Crystals that contain arsenic and their calculated elastic constant C11, mean nearest-neighbour distance and Young's modulus

We used GPAW with PBEsol to calculate the elastic constant C11, mean nearest-neighbour distance and Young's modulus of 8 crystals that contain arsenic, and the table summarizes what came out.

```
crystal            C11 (GPa)  mean nearest-neighbour distance (Å)  Young's modulus (GPa)
B2SbAs (P3m1)         271.23                                2.118                  242.5
GaAlAs2 (P-4m2)       133.96                                2.461                  103.1
YAlAs2 (P4/mmm)       143.71                                2.772                  101.2
SnAs (rock salt)      165.29                                2.854                   94.1
Li3As (P6_3/mmc)       90.47                                2.544                   72.1
Ca2Y2As2C (P-6m2)      94.79                                2.658                   66.0
SrSiAs2 (I-42d)       114.66                                2.544                   52.8
KSr2AsI2 (P-6m2)       41.36                                3.278                   33.8
```

The highest elastic constant C11 in the table belongs to B2SbAs, at 271.23 GPa, while KSr2AsI2 has the lowest, at 41.36 GPa. The elastic constant C11 tends to follow the Young's modulus, being higher for most crystals whose Young's modulus is higher. A counterexample is GaAlAs2, whose Young's modulus (103.1 GPa) is higher than that of SnAs (94.1 GPa) but whose elastic constant C11 (133.96 GPa) is lower than the value for SnAs (165.29 GPa).